## Computed band gaps for crystals of space group P-43m that contain sulfur

For 9 crystals of space group P-43m that contain sulfur, the band gaps given below were obtained from LDA calculations carried out in FLEUR MaX-R8.1. Prior to these calculations, all structures were relaxed with PBEsol. Unlike the other columns, the mean atomic mass is determined by the formula alone and was not calculated.

| crystal | band gap (eV) | mean atomic mass (u) |
|---|---|---|
| Mg3ZnS4 | 2.8 | 33 |
| Mg3CdS4 | 2.5 | 39 |
| MgZn3S4 | 2.2 | 44 |
| K4SnS4 | 1.7 | 45 |
| NbCu3S4 | 1.6 | 51 |
| Be4Te3S | 1.7 | 56 |
| TaCu3S4 | 1.9 | 62 |
| Cd3HgS4 | 0.4 | 83 |
| CdHg3S4 | 0.0 | 105 |

Mg3ZnS4 and CdHg3S4 mark the two ends of the band gap range, at 2.8 eV and 0.0 eV respectively. Mean atomic mass and band gap are negatively correlated in this set: crystals whose mean atomic mass is higher mostly have a smaller band gap. The trend does not hold for TaCu3S4 and NbCu3S4. Although the mean atomic mass of TaCu3S4, 62 u, is higher than that of NbCu3S4, 51 u, the band gap of TaCu3S4 (1.9 eV) is larger than that of NbCu3S4 (1.6 eV). The 3 crystals that contain magnesium have a mean band gap of 2.5 eV, compared with 1.2 eV for the others.